## The band gaps of crystals that contain oxygen

Calculations with SCAN in GPAW 26.7.0 gave the band gaps of 11 crystals that contain oxygen. These values are collected in the table. All structures had first been relaxed with PBE. The mean atomic mass comes from the formula alone. No calculation is needed for it.

```
crystal,structure,mean atomic mass (u),band gap (eV)
TiO2,C2/m,26.6,3.2
NaHO,Cmcm,13.3,3.4
AlInO3,R-3c,38.0,2.5
AlGaCu2O4,P-3m1,36.0,1.4
PbSO4,Pmn2_1,50.5,4.4
SnO2,P3_221,50.2,2.3
AlCuO2,R-3m,30.6,2.1
GeO2,P3_121,34.9,3.8
CdSO4,Pmn2_1,34.7,3.6
SiGeO4,P6_3,27.5,4.8
Ba2TaBiO6,Fm-3m,76.1,3.0
```

In band gap, SiGeO4 leads the table with 4.8 eV. AlGaCu2O4 comes last with 1.4 eV. Knowing the mean atomic mass of a crystal in this table says little about its band gap.